Here we look at 9 copper-doped crystals. For each one, the table gives the substitution energy and gap between filled and empty levels as calculated with PBE using VASP.

```
crystal    crystal structure                      defect  substitution energy (eV)  gap between filled and empty levels (eV)
CdSiAs2                I-42d  Cu-doped, cell of 32 atoms                       0.8                                     0.000
Zn3CdSe4               P-43m  Cu-doped, cell of 32 atoms                       1.3                                     0.000
ZnSb2O4             P4_2/mbc  Cu-doped, cell of 28 atoms                       1.9                                     0.763
MgZnCdO3                Imm2  Cu-doped, cell of 30 atoms                       1.5                                     0.146
HgS                 wurtzite  Cu-doped, cell of 36 atoms                       0.3                                     0.000
MgF2                    Imma  Cu-doped, cell of 24 atoms                       6.3                                     0.855
K6BrCl5                 P2/m  Cu-doped, cell of 24 atoms                       3.6                                     2.895
Mg4SiGeO8               Ima2  Cu-doped, cell of 28 atoms                       5.0                                     0.213
MgZnO2                  P3m1  Cu-doped, cell of 32 atoms                       2.5                                     0.000
```

Next, compare gap between filled and empty levels and substitution energy. In this table, a larger gap between filled and empty levels usually goes along with a higher substitution energy. Looking closely, Cu-doped MgZnCdO3 and Cu-doped MgZnO2 do not fit the pattern. The gap between filled and empty levels is 0.146 eV for Cu-doped MgZnCdO3 and 0.000 eV for Cu-doped MgZnO2, while the substitution energy is 1.5 eV for Cu-doped MgZnCdO3 and 2.5 eV for Cu-doped MgZnO2, so the substitution energy of Cu-doped MgZnCdO3 is lower.